Using Quantum ESPRESSO at the PBE level, the volume per atom and transverse speed of sound were obtained for 12 crystals that contain tin. They are listed below.

```
crystal	structure	volume per atom (Å³)	transverse speed of sound (km/s)
Sn4Se3S	Pm-3m	27.1	2.3
YAuSn	half-Heusler	25.5	2.1
SnS	rock salt	25.0	2.5
SnSiO4	F-43m	22.8	2.9
WSn2	P6_422	20.0	2.4
NiCuSn	I4/mmm	15.2	2.2
SnPbO3	cubic perovskite	14.1	3.0
V4Co4Si3Sn	P-43m	14.0	3.8
TiCd2SnO6	R3	12.9	2.6
TiSnO4	P-42_1m	11.6	4.1
Mg2TiSnO6	R3	11.1	4.0
Li2SnN2	P-3m1	10.3	4.1
```

The transverse speed of sound tends to fall as the volume per atom rises. The tendency does not hold for SnS and NiCuSn. Although SnS has the larger volume per atom of the two (25.0 Å³, 15.2 Å³), its transverse speed of sound of 2.5 km/s is higher than the 2.2 km/s of NiCuSn. Averaged over the 3 crystals that contain titanium, the transverse speed of sound is 3.6 km/s, against 2.8 km/s for the rest.